# Table of band gaps for crystals of space group P-3m1

Listed below are the calculated band gaps of 8 crystals of space group P-3m1. The calculations were done with LDA in VASP. All structures were taken from an earlier relaxation with PBEsol. The column with the mean atomic mass contains no calculated values. These follow from the formula of each crystal.

| crystal | mean atomic mass (u) | band gap (eV) |
|---|---|---|
| Si2Ge | 43 | 0.307 |
| Cs2AlCuCl6 | 57 | 2.153 |
| Cs2GaCuCl6 | 61 | 0.793 |
| Lu2O3 | 80 | 3.819 |
| In3Ni2 | 92 | 0.000 |
| MnPdTe2 | 104 | 0.000 |
| Ta2Nb3Mo | 123 | 0.000 |
| CuAuSn2 | 124 | 0.000 |

Looking down the table, one sees that the band gap mostly runs opposite to the mean atomic mass: crystals with a higher mean atomic mass usually have a smaller band gap. Lu2O3 is an exception to this trend: its mean atomic mass is higher than that of Si2Ge (80 u against 43 u), yet its band gap is larger (3.819 eV against 0.307 eV).